# Density and degree of spin polarisation near the Fermi level of crystals of space group Cmmm: Calculated Values

Calculated with PBEsol in the unnamed plane-wave code, the density and degree of spin polarisation near the Fermi level of 9 crystals of space group Cmmm are collected in the table below.

| crystal | density (g/cm³) | degree of spin polarisation (%) |
|---|---|---|
| VPF | 3.9 | 60 |
| AlFe2B2 | 6.0 | 11 |
| MoSnO4 | 6.5 | 83 |
| ZrV | 6.8 | 3 |
| ZrHfCo4Ni4 | 9.5 | 52 |
| Ni3Pd | 10.1 | 79 |
| CoMo7 | 10.3 | 10 |
| Al5Co2Pt3 | 10.5 | 12 |
| Co3Ir | 13.3 | 29 |

The degree of spin polarisation near the Fermi level does not follow the density in any clear way here.